The table lists maximum zone-centre phonon frequency without LO shift and density for 10 crystals of space group F-43m, calculated with SevenNet-l3i5 in SevenNet.

| crystal | max. phonon at Γ, no LO shift (cm⁻¹) | density (g/cm³) |
|---|---|---|
| Al4CdSnO8 | 714.1 | 4.900 |
| TiZnGaIr | 236.9 | 10.710 |
| BaLiLuTeO6 | 720.4 | 7.129 |
| Sc4ZnCdO8 | 602.9 | 4.486 |
| Li2GaRh | 423.3 | 5.712 |
| CoNi2Mo | 187.7 | 9.416 |
| MgZrAlRu | 314.7 | 5.839 |
| SrLiZrNbO6 | 874.9 | 4.521 |
| SiGeO4 | 1110.8 | 2.381 |
| TlIO4 | 799.8 | 4.479 |

- Density tends to be lower where maximum zone-centre phonon frequency without LO shift is higher.
- Compare BaLiLuTeO6 and Sc4ZnCdO8. BaLiLuTeO6 has a higher maximum zone-centre phonon frequency without LO shift (720.4 cm⁻¹ vs 602.9 cm⁻¹), but its density is higher: 7.129 g/cm³ vs 4.486 g/cm³.
- Mean density: 4.649 g/cm³ for the 6 crystals that contain oxygen, 7.919 g/cm³ for the others.
- The density of TiZnGaIr, 10.710 g/cm³, is the highest in the table. That of SiGeO4, 2.381 g/cm³, is the lowest.